### Crystals of space group P2/m that contain nitrogen: Poisson's ratio and lattice parameter a

The table lists Poisson's ratio and lattice parameter a for 8 crystals of space group P2/m that contain nitrogen, all calculated with LDA in VASP 6.6.1.

```
crystal     Poisson's ratio   a (Å)
Sc2AlInN4            0.2476  5.3073
YScGa2N4             0.3294  5.2919
YSc2AlN4             0.2229  5.4641
YAlGa2N4             0.2606  5.2212
YScIn2N4             0.2755  5.5523
YScGaInN4            0.3189  5.4434
Sc8AlInN10           0.2177  5.4317
YAlIn2N4             0.2548  5.5202
```

Comparing the Poisson's ratio with the lattice parameter a row by row gives no clear pattern. Of the crystals in the table, YScIn2N4 has the largest lattice parameter a, 5.5523 Å, and YAlGa2N4 the smallest lattice parameter a, 5.2212 Å. On average, the lattice parameter a is 5.3188 Å for the 3 crystals that contain gallium and 5.4551 Å for the others.